Surface energy and mean nearest-neighbour distance for a set of films with (100) faces

We start with a table of 8 films with (100) faces. Its columns show the surface energy and mean nearest-neighbour distance, each calculated with MACE at the MACE-MPA-0 level.

```
crystal,crystal structure,film,surface energy (J/m²),mean nearest-neighbour distance (Å)
Fe4Ni(100),C2/m,11.6 Å,2.751,2.430
TiAl3(100),I4/mmm,7.7 Å,1.746,2.692
MnRuP2(100),Pmn2_1,5.9 Å,1.523,2.257
NiPdGe(100),Pmn2_1,7.8 Å,1.231,2.429
FeSe2(100),Pnnm,16.5 Å,1.156,2.315
BaNi2P2(100),I4/mmm,4.0 Å,0.782,2.399
Na3BiO4(100),I-42m,5.2 Å,0.638,2.111
VGeO4(100),Cmmm,6.3 Å,0.568,1.841
```

Of the crystals in the table, Fe4Ni(100) has the highest surface energy, at 2.751 J/m², and VGeO4(100) has the lowest, at 0.568 J/m². Broadly speaking, where the mean nearest-neighbour distance is larger, the surface energy is higher as well. Not every pair follows this. The surface energy of BaNi2P2(100) (0.782 J/m²) is lower than that of MnRuP2(100) (1.523 J/m²), even though BaNi2P2(100) has a larger mean nearest-neighbour distance, 2.399 Å against 2.257 Å. Compare Fe4Ni(100) with BaNi2P2(100). Their mean nearest-neighbour distance is almost identical, at 2.430 Å and 2.399 Å, yet the surface energy is 2.751 J/m² for Fe4Ni(100) and 0.782 J/m² for BaNi2P2(100).